**Calculated density and volume per atom: crystals that contain nitrogen**

The table below collects the density and volume per atom for 16 crystals that contain nitrogen, computed with MACE-MPA-0 in MACE. One column doesn't come from the calculations at all. The mean atomic mass follows directly from each formula.

| crystal | structure | mean atomic mass (u) | density (g/cm³) | volume per atom (Å³) |
|---|---|---|---|---|
| Zn6WMoN8 | Pm | 49 | 6.5 | 12.6 |
| Al2BN3 | Cmc2_1 | 18 | 3.4 | 8.8 |
| Zr5WN6 | C2/m | 60 | 8.4 | 11.9 |
| Mn6PtRuN2 | P4/mmm | 65 | 9.7 | 11.2 |
| ZrHfTi2N4 | I-4m2 | 53 | 8.0 | 10.9 |
| Ga4As2PN | R3m | 59 | 4.9 | 20.0 |
| Sc2InN3 | Immm | 41 | 5.7 | 11.9 |
| Ca2LaTaN4 | I-4m2 | 57 | 6.5 | 14.5 |
| NaGe2N3 | Cmc2_1 | 35 | 4.6 | 12.6 |
| TiCrCN | P4/mmm | 31 | 5.8 | 8.9 |
| Sc2BN3 | P-3m1 | 24 | 4.1 | 9.7 |
| HfV3N4 | Cmmm | 48 | 8.5 | 9.4 |
| CdSiN2 | R3m | 42 | 5.6 | 12.6 |
| ZrWN | P3m1 | 96 | 11.6 | 13.8 |
| Ti2MnCN2 | P3m1 | 32 | 5.8 | 9.2 |
| GaAl3N4 | P-4m2 | 26 | 3.9 | 10.9 |

On the whole, density and mean atomic mass go up together, in the sense that crystals whose density is higher mostly have a higher mean atomic mass. One exception is HfV3N4 against Ga4As2PN: HfV3N4 has the higher density (8.5 g/cm³ against 4.9 g/cm³), yet its mean atomic mass is lower, 48 u against 59 u.

Even with heavier atoms, Ga4As2PN comes out less dense than HfV3N4. Its atoms take up more room (20.0 Å³ against 9.4 Å³), and with density being mean atomic mass over volume per atom, that is what does it. Next, TiCrCN and CdSiN2 give us one more exception. Even though TiCrCN has the higher density (5.8 g/cm³, compared with 5.6 g/cm³ for CdSiN2), the mean atomic mass of TiCrCN is lower, at 31 u against 42 u. Because density is mean atomic mass over volume per atom, heavier atoms can be offset by more space. That is what happens for CdSiN2: its volume per atom is 12.6 Å³, against 8.9 Å³ for TiCrCN, so it is the less dense of the two.